Table of minimum direct gaps for crystals of space group Cm

The minimum direct gaps given here for 12 crystals of space group Cm are calculated values, obtained with rev-vdW-DF2 in CP2K. The structures used had been relaxed beforehand with PBEsol. The column of mean atomic mass is taken from the formulae and does not depend on the calculations.

```
crystal      minimum direct gap (eV)  mean atomic mass (u)
GeSnTe2                        0.302                   112
Ge4SnTe5                       0.301                   105
Al2Ga3Sb4As                    0.423                    83
Ga5Sb2AsP2                     0.255                    73
Si5Ge6Sn                       0.441                    58
ScInN2                         1.506                    47
Al2GaIn3N6                     0.916                    46
VGaC2                          0.665                    36
ScGaO3                         2.898                    33
GaAlN2                         2.958                    31
AlGaO3                         3.253                    29
ScAlN2                         1.705                    25
```

With 3.253 eV, the minimum direct gap of AlGaO3 is the largest in the table. That of Ga5Sb2AsP2, 0.255 eV, is the smallest. In most cases, the minimum direct gap is smaller where the mean atomic mass is higher. An exception is formed by GeSnTe2 and Ga5Sb2AsP2: GeSnTe2 has the higher mean atomic mass (112 u against 73 u), yet its minimum direct gap is larger (0.302 eV against 0.255 eV). Averaged over the 3 crystals that contain germanium, the minimum direct gap is 0.348 eV, compared with 1.620 eV for the rest of the table.